# Point defects in crystals that contain titanium, calculated density of states near the Fermi level and distance to the site's neighbours

Below are density of states near the Fermi level and distance to the site's neighbours of 7 point defects in crystals that contain titanium. All values come from PBEsol calculations in the unnamed code.

| crystal | crystal structure | defect | DOS within 0.4 eV of the Fermi level (states/eV per atom) | mean distance to neighbours (Å) |
|---|---|---|---|---|
| TiNbSi4 | F222 | 25% Zn | 0.6 | 2.85 |
| Ti3Co7Mo3 | R3m | 14.3% Fe | 1.3 | 2.34 |
| TiW2CN2 | P-6m2 | Bi-doped, cell of 24 atoms | 0.3 | 2.36 |
| TiCo2NiSi5 | Imm2 | W-doped, cell of 36 atoms | 0.3 | 2.58 |
| TiAl2W3C2 | P3m1 | V-doped, cell of 32 atoms | 0.5 | 2.03 |
| Ti2Pd | I4/mmm | Zr-doped, cell of 27 atoms | 0.8 | 2.96 |
| Hf2Ti3C2N3 | R3m | 11.1% Cl | 0.3 | 2.45 |

For Ti3Co7Mo3 with 14.3% Fe and Bi-doped TiW2CN2, the distance to the site's neighbours is nearly equal (2.34 Å, 2.36 Å), whereas the density of states near the Fermi level is clearly not (1.3 states/eV per atom, 0.3 states/eV per atom). In this set, the density of states near the Fermi level does not follow the distance to the site's neighbours in any clear way.